**Comparison of crystals that contain chromium by band gap on the k-point mesh, formation energy and volume per atom**

We calculated the band gap on the k-point mesh, formation energy and volume per atom of 11 crystals that contain chromium with PBE+U in VASP and list the results below. A gap below 0.1 eV counts as zero.

| crystal | gap on the k-point mesh (eV) | formation energy (eV/atom) | volume per atom (Å³) |
|---|---|---|---|
| Cs2CrAg3O4 (Ibam) | 0.0 | -1.02 | 21.74 |
| CrAgPdF6 (P-31c) | 0.5 | -2.05 | 13.87 |
| Sr5V2Cr3O14 (P1) | 1.0 | -2.82 | 13.78 |
| BaSrCr2O6 (P6_3/mmc) | 0.3 | -2.57 | 12.85 |
| Cr4Pb2O9F2 (C2/m) | 0.0 | -2.01 | 12.21 |
| CrFe3Ag4O8 (C2/m) | 0.5 | -1.23 | 12.03 |
| LiMgCrF6 (P321) | 4.2 | -3.37 | 11.12 |
| Mg4Cr2O7 (Cmce) | 2.6 | -2.55 | 10.51 |
| Li3CrP2O8 (C2/m) | 2.6 | -2.68 | 9.86 |
| Li5Cr4CoO10 (R-3m) | 2.2 | -2.27 | 9.01 |
| CrBeCoO4 (Pnma) | 2.6 | -2.23 | 8.94 |

The smallest volume per atom, 8.94 Å³, belongs to CrBeCoO4, and the largest, 21.74 Å³, to Cs2CrAg3O4. Ordered by band gap on the k-point mesh, the crystals fall roughly into the reverse order of volume per atom. One departure from this trend concerns CrAgPdF6 and Cr4Pb2O9F2. Although the band gap on the k-point mesh of CrAgPdF6 is larger (0.5 eV versus 0.0 eV), its volume per atom is larger (13.87 Å³ versus 12.21 Å³). LiMgCrF6 and Li5Cr4CoO10 also break the trend: the band gap on the k-point mesh of LiMgCrF6 is larger, at 4.2 eV compared with 2.2 eV, yet its volume per atom is larger, at 11.12 Å³ compared with 9.01 Å³.